### Calculated density and volume per atom of crystals of space group Amm2

The following table contains density and volume per atom for 12 crystals of space group Amm2. The values were calculated with UPET 0.3.1 at the PET-OMat-S+D3(BJ) level. Mean atomic masses are obtained from the formulas alone and were not calculated.

| crystal | density (g/cm³) | volume per atom (Å³) | mean atomic mass (u) |
|---|---|---|---|
| In4Sb3As | 5.6 | 33.4 | 112.44 |
| Ta3VSe10 | 5.2 | 31.3 | 98.82 |
| ZnCd3Te3S | 5.6 | 30.5 | 102.18 |
| Ga3AlAs4 | 4.9 | 22.9 | 66.98 |
| TaNb2VO10 | 4.1 | 16.7 | 41.26 |
| AlBAsN | 3.2 | 16.2 | 31.68 |
| TaNb2AsO10 | 4.4 | 16.2 | 42.98 |
| Ta2NbAsO10 | 5.0 | 16.2 | 49.27 |
| CaZn2CdO4 | 4.8 | 15.1 | 43.41 |
| B2PN | 2.3 | 12.1 | 16.65 |
| Sc6AlGa2InN10 | 5.3 | 10.9 | 34.55 |
| NaLiMg2F6 | 3.0 | 10.6 | 19.25 |

Among the crystals listed, In4Sb3As has the largest volume per atom, at 33.4 Å³, and NaLiMg2F6 the smallest, at 10.6 Å³. Where the mean atomic mass is higher, the volume per atom is, as a rule, larger too. Against this trend, the volume per atom of Ta2NbAsO10 (16.2 Å³) is smaller than that of TaNb2VO10 (16.7 Å³), even though the mean atomic mass of Ta2NbAsO10 (49.27 u) is higher than that of TaNb2VO10 (41.26 u). When the 3 crystals that contain nitrogen are taken separately, their mean volume per atom is 13.1 Å³, against 21.4 Å³ for all others.